We calculate the distance to the site's neighbours and change in volume per atom of 9 aluminium-doped crystals with PET-MAD-S 1.6, using UPET, and collect the values in the table below.

```
crystal   crystal structure                      defect  mean distance to neighbours (Å)  change in volume (%)
SiC                     R3m  Al-doped, cell of 40 atoms                           1.9607                  0.83
Mo3Si                 Fm-3m  Al-doped, cell of 32 atoms                           2.7087                  0.68
Si5Ge9                  R3m  Al-doped, cell of 42 atoms                           2.4350                  0.22
LaZnPt2            P6_3/mmc  Al-doped, cell of 24 atoms                           2.5788                  0.17
Si7Sn                  Pmm2  Al-doped, cell of 32 atoms                           2.4410                 −0.88
HgSe            zinc blende  Al-doped, cell of 32 atoms                           2.4414                 −1.47
SiGe4Sn3                 Cm  Al-doped, cell of 32 atoms                           2.5276                 −1.56
SiSnC                  P3m1  Al-doped, cell of 24 atoms                           2.0871                 −2.04
Sc3InN4                Pmmm  Al-doped, cell of 32 atoms                           2.1485                 −2.25
```

The distance to the site's neighbours ranges from 1.9607 Å for Al-doped SiC to 2.7087 Å for Al-doped Mo3Si. In this table, the change in volume per atom does not follow the distance to the site's neighbours in any clear way.